**Density of states near the Fermi level and change in volume per atom across point defects in crystals that contain tantalum**

Calculations with PBEsol in CP2K supplied the density of states near the Fermi level and change in volume per atom shown for the 13 point defects in crystals that contain tantalum in this table.

| crystal | crystal structure | defect | DOS within 0.4 eV of the Fermi level (states/eV per atom) | change in volume (%) |
|---|---|---|---|---|
| Ta3Nb5N8 | P3m1 | 12.5% C | 0.221 | 0.66 |
| TaC | rock salt | Sc-doped, cell of 54 atoms | 0.291 | 0.23 |
| TaCo2Rh | P4/mmm | 12.5% Ni | 0.911 | −0.83 |
| Ta3CN2 | Amm2 | 16.7% Bi | 0.326 | 5.96 |
| TaSiC2 | P3m1 | 12.5% V | 0.257 | −1.45 |
| HfTa2C3 | P2/m | 25% Nb | 0.281 | 0.44 |
| TaMoC2 | P-6m2 | 25% Nb | 0.500 | 0.10 |
| TaNb3As2P2 | Pmm2 | 25% S | 0.306 | −0.33 |
| TiTaAl6 | P4/mmm | Hf-doped, cell of 32 atoms | 0.333 | 1.07 |
| Ta3NbC2 | P2/m | 25% B | 0.458 | 1.27 |
| Ta2W2Si5Ge3 | Pm | 20% Al | 0.296 | 1.42 |
| Ta3AlC2 | P6_3/mmc | 16.7% Zr | 0.300 | 3.23 |
| Ta2Nb2CN3 | Cm | 25% Bi | 0.341 | 6.66 |

The change in volume per atom and the density of states near the Fermi level show no clear relation in this table. The 3 crystals that contain nitrogen have a mean change in volume per atom of 4.43 %, while the remaining ones average 0.52 %. The largest change in volume per atom in the set belongs to Ta2Nb2CN3 with 25% Bi (6.66 %), and the smallest belongs to TaSiC2 with 12.5% V (−1.45 %).